# Crystals of space group P4/nmm and their calculated bulk modulus and longitudinal speed of sound

The table lists the bulk modulus and longitudinal speed of sound of 11 crystals of space group P4/nmm, as calculated with SevenNet-0 in SevenNet 0.13.0.

```
crystal,bulk modulus (GPa),longitudinal speed of sound (km/s)
MgHgBi,37.64,2.227
InAuBi,48.71,2.356
CoPdGe,162.94,4.616
LaHS,81.68,4.979
NiSiGe,123.44,5.007
NdHS,90.07,5.082
NbWC,272.98,5.566
ScInN2,180.42,6.886
ZrCoBC,227.99,6.931
ZrNbN2,268.43,7.042
YScN2,180.81,7.891
```

The longitudinal speed of sound is mostly higher where the bulk modulus is higher. Against this trend, the longitudinal speed of sound of NbWC (5.566 km/s) is lower than that of YScN2 (7.891 km/s), even though the bulk modulus of NbWC (272.98 GPa) is higher than that of YScN2 (180.81 GPa). The 3 crystals that contain nitrogen have a mean longitudinal speed of sound of 7.273 km/s, the others one of 4.595 km/s.